Using PET-MAD-S 1.6 as implemented in UPET, we obtain the mean nearest-neighbour distance and formation energy of 15 crystals that contain molybdenum, shown in the table.

\begin{tabular}{lrr}
\hline
crystal & mean nearest-neighbour distance (Å) & formation energy (eV/atom) \\
\hline
WMo4 (Fmmm) & 2.738 & 0.00 \\
W3Mo5 (C2/m) & 2.732 & 0.00 \\
W2MoSi3Ge3 (I4mm) & 2.610 & -0.14 \\
TiNbMo2Si4 (Pmm2) & 2.602 & -0.30 \\
W3MoSi8 (Cmmm) & 2.587 & -0.35 \\
NbVMoSi6 (P2) & 2.504 & -0.46 \\
HfMoSiN (R3m) & 2.273 & -0.60 \\
Nb5MoB3C3 (P3m1) & 2.227 & -0.54 \\
Zr3NbMo2N6 (Cm) & 2.209 & -1.22 \\
Zr2W3MoN6 (Cm) & 2.186 & -0.76 \\
TaMoC2 (C2/m) & 2.153 & -0.33 \\
Mo3N2 (R-3m) & 2.144 & -0.20 \\
WMoC (P2\_12\_12) & 2.100 & -0.10 \\
MoC (P6\_3mc) & 2.048 & 0.15 \\
WMoB4 (P-6m2) & 1.938 & -0.41 \\
\hline
\end{tabular}

The mean nearest-neighbour distance ranges from 1.938 Å for WMoB4 to 2.738 Å for WMo4. Knowing the mean nearest-neighbour distance of a crystal here says little about its formation energy. Nb5MoB3C3 and Zr3NbMo2N6 have nearly the same mean nearest-neighbour distance (2.227 Å and 2.209 Å), but their formation energy differs clearly (-0.54 eV/atom against -1.22 eV/atom).